For 6 crystals of space group P6_3/mmc that contain chlorine, VASP 6.6.1 calculations at the PBE level give the lattice parameter c and minimum direct gap shown below.

| crystal | c (Å) | minimum direct gap (eV) |
|---|---|---|
| CaClF | 8.391 | 5.54 |
| CsMgCl3 | 6.259 | 5.11 |
| NaCl | 5.654 | 4.75 |
| KCl | 6.321 | 4.71 |
| RbCl | 6.638 | 4.52 |
| CaHCl | 8.171 | 3.73 |

No clear link between lattice parameter c and minimum direct gap appears here. The minimum direct gap is largest for CaClF, at 5.54 eV, and smallest for CaHCl, at 3.73 eV. In the series NaCl 4.75 eV, KCl 4.71 eV, RbCl 4.52 eV, one element moves down its group and the minimum direct gap falls at each step.